For 11 crystals that contain sulfur, the table gives the density, minimum direct gap and volume per atom as calculated with GFN1-xTB. The calculations were run in tblite 0.8.0. Calculations of this kind do not show whether all of these crystals can be made, and some of them exist only on paper.

```
crystal	structure	density (g/cm³)	minimum direct gap (eV)	volume per atom (Å³)
TiS2	Fd-3m	3.30	0.3	18.79
ZrW3S8	P-6m2	6.89	0.5	18.05
W3MoSe2S6	Imm2	7.86	1.2	17.57
WMoSeS3	Pm	7.09	1.2	17.76
W2Mo2SeS7	P3m1	6.83	1.3	17.49
W3MoSe4S4	Pmm2	8.40	1.3	17.98
W4Se7S	P3m1	9.83	1.4	18.59
W4Se7S	Pm	9.83	1.5	18.59
WSeS	Pm	9.14	1.6	17.86
W4Se5S3	Pm	9.40	1.6	18.05
W2SeS3	P-3m1	8.59	1.9	17.49
```

Looking at the minimum direct gap column, W2SeS3 comes out on top with 1.9 eV and TiS2 at the bottom with 0.3 eV. As a general tendency, the density and the minimum direct gap rise together: crystals whose density is higher usually have a larger minimum direct gap. This does not hold for W4Se7S (P3m1) and W2SeS3. Although W4Se7S (P3m1) has the higher density of the two (9.83 g/cm³ against 8.59 g/cm³), its minimum direct gap is smaller, at 1.4 eV against 1.9 eV. Compare ZrW3S8 and W2Mo2SeS7: the density is nearly equal (6.89 g/cm³ and 6.83 g/cm³), yet the minimum direct gap differs clearly (0.5 eV and 1.3 eV).